# Table of minimum direct gaps for crystals that contain arsenic

We have now calculated the minimum direct gaps for 14 crystals that contain arsenic, using RPBE in Quantum ESPRESSO, and the results are collected in the table. For the geometry, we relied on structures relaxed earlier with PBE. The mean atomic mass is not a calculated result. It follows directly from the formula.

| crystal | structure | minimum direct gap (eV) | mean atomic mass (u) |
|---|---|---|---|
| Al2GaAs2P | I-4m2 | 1.4 | 51 |
| AlGa2As3 | P3m1 | 0.7 | 65 |
| LaAsO4 | Cmc2_1 | 2.6 | 46 |
| AlIn2As3 | I-4m2 | 0.2 | 80 |
| Al5As3P2 | R3m | 2.1 | 42 |
| AlGaSbAs | P3m1 | 0.2 | 73 |
| In5AsP4 | I-4m2 | 0.3 | 77 |
| BaLa3As3S | P-6m2 | 1.2 | 101 |
| Tl6SbAsO6 | Cm | 1.4 | 108 |
| BaCaYAsO6 | F-43m | 3.6 | 44 |
| BaCaLuAsO6 | F-43m | 3.2 | 52 |
| BaCaLaAsO6 | F-43m | 3.7 | 49 |
| BaCd2As2 | P-3m1 | 0.3 | 102 |
| TaAsO4 | Cmmm | 1.3 | 53 |

Where the mean atomic mass is higher, the minimum direct gap is usually smaller. Tl6SbAsO6 and AlGaSbAs go against this. The mean atomic mass of Tl6SbAsO6 is higher (108 u versus 73 u), but its minimum direct gap, 1.4 eV, is larger than the 0.2 eV of AlGaSbAs. The same happens with BaCaLaAsO6 and Al5As3P2. At 49 u, BaCaLaAsO6 has the higher mean atomic mass (42 u for Al5As3P2), and still its minimum direct gap of 3.7 eV is larger than the 2.1 eV found for Al5As3P2. Compare BaCaLuAsO6 and TaAsO4. Their mean atomic mass values, 52 u and 53 u, are nearly equal, whereas their minimum direct gap values, 3.2 eV and 1.3 eV, are clearly apart.